The 7 crystals that contain tin in the following table were each treated with vdW-DF2 in SIESTA, and the table shows the calculated band gap, volume per atom, effective electron mass and density.

| crystal | structure | band gap (eV) | volume per atom (Å³) | electron mass (mₑ) | density (g/cm³) |
|---|---|---|---|---|---|
| CdSnF6 | R-3 | 3.2 | 15.2 | 0.5 | 4.71 |
| Si2GeSnO8 | C2 | 2.6 | 15.1 | 0.6 | 3.43 |
| SnSiO4 | C222_1 | 2.2 | 16.0 | 0.5 | 3.64 |
| ZnSnO2 | P4mm | 1.6 | 18.3 | 0.4 | 4.90 |
| Ba3Zr2SnO9 | P4/mmm | 1.5 | 15.9 | 0.4 | 5.98 |
| Ba3Hf2SnO9 | P4/mmm | 1.4 | 15.6 | 0.4 | 7.31 |
| Ba3Ti2SnO9 | Pmm2 | 1.1 | 14.7 | 0.6 | 5.79 |

The density and the band gap broadly move in opposite directions. A crystal with a higher density will usually have a smaller band gap, though not always. CdSnF6 and Si2GeSnO8 go against this tendency. The density is higher for CdSnF6 (4.71 g/cm³) than for Si2GeSnO8 (3.43 g/cm³), whereas the band gap of CdSnF6, 3.2 eV, is larger than that of Si2GeSnO8, 2.6 eV. Of the crystals in the table, Ba3Hf2SnO9 has the highest density (7.31 g/cm³) and Si2GeSnO8 the lowest density (3.43 g/cm³).